Calculated distance to the site's neighbours, change in volume per atom and substitution energy for 9 point defects in crystals that contain magnesium. Method PBEsol, program Quantum ESPRESSO.

| crystal | crystal structure | defect | mean distance to neighbours (Å) | change in volume (%) | substitution energy (eV) |
|---|---|---|---|---|---|
| Mg5ZnO6 | C2/m | P-doped, cell of 24 atoms | 2.34 | 8.35 | 7.68 |
| RbMgBO3 | P6_3/mmc | Zn-doped, cell of 36 atoms | 1.84 | 4.82 | 4.99 |
| MgZnCdO3 | P3m1 | F-doped, cell of 24 atoms | 2.33 | 2.08 | −0.06 |
| Mg3AlPt2 | Fd-3m | Au-doped, cell of 24 atoms | 2.84 | 0.91 | 0.87 |
| MgZn2 | cubic Laves | Sc-doped, cell of 24 atoms | 3.02 | 0.25 | −0.91 |
| MgZn2S3 | R3m | Cu-doped, cell of 24 atoms | 2.29 | −1.03 | 1.80 |
| Mg5Au | R32 | Pt-doped, cell of 24 atoms | 2.97 | −1.33 | −0.48 |
| Mg2Cd4TeSe5 | P3m1 | Be-doped, cell of 48 atoms | 2.38 | −1.64 | 1.52 |
| Li2MgSi | P-43m | N-doped, cell of 32 atoms | 3.02 | −1.95 | 0.87 |

Similar distance to the site's neighbours, different substitution energy: P-doped Mg5ZnO6 (2.34 Å, 7.68 eV) and F-doped MgZnCdO3 (2.33 Å, −0.06 eV). In most rows a larger distance to the site's neighbours goes with a lower substitution energy. Counterexample: distance to the site's neighbours of P-doped Mg5ZnO6 is larger than that of Cu-doped MgZn2S3 (2.34 Å, 2.29 Å), yet the substitution energy of P-doped Mg5ZnO6 is higher (7.68 eV, 1.80 eV). 3 crystals contain oxygen. Their mean distance to the site's neighbours is 2.17 Å, against 2.75 Å for the rest. Reference for the defect energies is the pure elements, with which atoms are exchanged. All defects are neutral.